We calculated the Debye temperature, density and Poisson's ratio of 15 crystals that contain tungsten. The method was PET-OMat-S, and the program was UPET. The results fill the table below.

| crystal | structure | elastic Debye temperature (K) | density (g/cm³) | Poisson's ratio |
|---|---|---|---|---|
| Ta3Nb4W2Mo | Amm2 | 244 | 13.053 | 0.3932 |
| AgPtW2 | Pmm2 | 241 | 17.412 | 0.3907 |
| HfVW | Imma | 251 | 13.214 | 0.3684 |
| Cr7W6 | R-3m | 321 | 13.605 | 0.3677 |
| W3Mo2N5 | Cm | 489 | 13.123 | 0.3344 |
| W5Mo2N7 | P-6m2 | 475 | 13.903 | 0.3329 |
| NbWSi2 | R-3m | 361 | 8.388 | 0.3253 |
| WMoN2 | I4mm | 467 | 10.897 | 0.2896 |
| TaNbWC3 | P3m1 | 542 | 12.368 | 0.2853 |
| ZrAl2W3C2 | P3m1 | 410 | 10.476 | 0.2757 |
| Ti2CrWC4 | R-3m | 685 | 8.001 | 0.2436 |
| Hf2TaNbWC5 | Cm | 545 | 12.571 | 0.2415 |
| CrWP2 | P3m1 | 520 | 9.122 | 0.2329 |
| NbW2Si6 | C222 | 550 | 8.300 | 0.2277 |
| TiAl6W | C2/m | 543 | 5.303 | 0.2080 |

The density ranges from 5.303 g/cm³ for TiAl6W up to 17.412 g/cm³ for AgPtW2. As a rule, the Poisson's ratio goes up with the density. It is a tendency, not a law. Not every crystal fits. Hf2TaNbWC5 has a higher density than NbWSi2, 12.571 g/cm³ against 8.388 g/cm³. Yet its Poisson's ratio is lower, 0.2415 against 0.3253. Compare NbWSi2 and NbW2Si6. Their density barely differs: 8.388 g/cm³ against 8.300 g/cm³. Their Poisson's ratio does: 0.3253 against 0.2277.